# Computed band gap and formation energy for crystals of space group Amm2 that contain oxygen

For 9 crystals of space group Amm2 that contain oxygen, we calculated the band gap and formation energy with PBE, using CP2K, and the results are collected in the table below. The column for mean atomic mass is derived from each formula and does not depend on the calculations.

```
crystal    mean atomic mass (u)  band gap (eV)  formation energy (eV/atom)
MoTeSeO9                     37          0.000                      -0.663
CaVSeO2                      40          0.000                      -1.939
VMoO5                        32          0.000                      -2.013
CaTi2SnO6                    35          1.891                      -2.715
BaHf2SnO6                    71          3.511                      -2.976
Hf3WO8                       71          0.000                      -2.994
Zr2HfSiO8                    43          3.546                      -3.049
Zr2HfTiO8                    45          2.685                      -3.298
Hf3TiO8                      59          2.727                      -3.389
```

As a rule, though not without exceptions, a larger band gap goes along with a lower formation energy in this set. An exception is CaTi2SnO6: its band gap is larger than that of Hf3WO8 (1.891 eV against 0.000 eV), yet its formation energy is higher (-2.715 eV/atom against -2.994 eV/atom). Another case that runs against the trend involves BaHf2SnO6 and Zr2HfTiO8. Although the band gap of BaHf2SnO6 is larger (3.511 eV versus 2.685 eV), its formation energy (-2.976 eV/atom) is higher than that of Zr2HfTiO8 (-3.298 eV/atom). The 5 crystals that contain hafnium have a mean band gap of 2.494 eV, while the others average 0.473 eV.